Given below are elastic constant C33 and Poisson's ratio of 13 crystals that contain oxygen, as calculated with MACE-MPA-0 using MACE 0.3.16.

| crystal | structure | C33 (GPa) | Poisson's ratio |
|---|---|---|---|
| La2AlRuO6 | R-3 | 234 | 0.36 |
| Sr2TiNbO6 | P4/mmm | 319 | 0.28 |
| PbBiO2 | P6_3/mmc | 229 | 0.33 |
| LaRu2SbO6 | R3 | 128 | 0.38 |
| Mg2HfSiO6 | R3 | 236 | 0.25 |
| WO3 | P4/nmm | 236 | 0.27 |
| LiTaNbAgO6 | R3 | 179 | 0.29 |
| Ba2SrRuO6 | R-3 | 140 | 0.43 |
| FeBiSO2 | P4mm | 159 | 0.35 |
| YCuTeO | P3m1 | 94 | 0.37 |
| Li2PtOsO6 | R-3 | 194 | 0.28 |
| LaGdTeO2 | P3m1 | 155 | 0.29 |
| NbCuO3 | R-3c | 227 | 0.36 |

The Poisson's ratio ranges from 0.25 for Mg2HfSiO6 to 0.43 for Ba2SrRuO6. A tendency is seen: as the elastic constant C33 rises, the Poisson's ratio mostly falls. Against this trend, the Poisson's ratio of La2AlRuO6 (0.36) is higher than that of LiTaNbAgO6 (0.29), even though the elastic constant C33 of La2AlRuO6 (234 GPa) is higher than that of LiTaNbAgO6 (179 GPa). The 3 crystals that contain ruthenium have a mean Poisson's ratio of 0.39, the others a mean of 0.31. Similar elastic constant C33 does not imply similar Poisson's ratio, as shown by La2AlRuO6 (234 GPa, 0.36) and WO3 (236 GPa, 0.27).